Below are the shear modulus, elastic constant C33 and elastic constant C11 of 9 crystals of space group P-62m. The values come from PET-OMat-S calculations done in UPET, not from measurement. These results say nothing about whether every crystal listed can actually be made. Some of them exist only on paper.

<table>
<tr><th>crystal</th><th>shear modulus (GPa)</th><th>C33 (GPa)</th><th>C11 (GPa)</th></tr>
<tr><td>Ba2NaLiAs2</td><td>14</td><td>64</td><td>39.2</td></tr>
<tr><td>Ba2NaLiP2</td><td>12</td><td>70</td><td>41.5</td></tr>
<tr><td>PdPtGe</td><td>38</td><td>172</td><td>232.8</td></tr>
<tr><td>Ti6Sn2B</td><td>67</td><td>168</td><td>201.7</td></tr>
<tr><td>Ba2NaLiSb2</td><td>13</td><td>56</td><td>36.7</td></tr>
<tr><td>CuRhAs</td><td>15</td><td>147</td><td>210.8</td></tr>
<tr><td>AlAu5</td><td>6</td><td>173</td><td>128.4</td></tr>
<tr><td>Lu3Te3N</td><td>16</td><td>109</td><td>78.4</td></tr>
<tr><td>CrFeNi2P2</td><td>76</td><td>241</td><td>273.3</td></tr>
</table>

The elastic constant C11 and the shear modulus broadly follow each other in this table: where one is higher, the other is mostly higher. An example that does not fit is AlAu5, whose elastic constant C11 (128.4 GPa) is higher than that of Ba2NaLiAs2 (39.2 GPa), although its shear modulus (6 GPa) is lower than that of Ba2NaLiAs2 (14 GPa).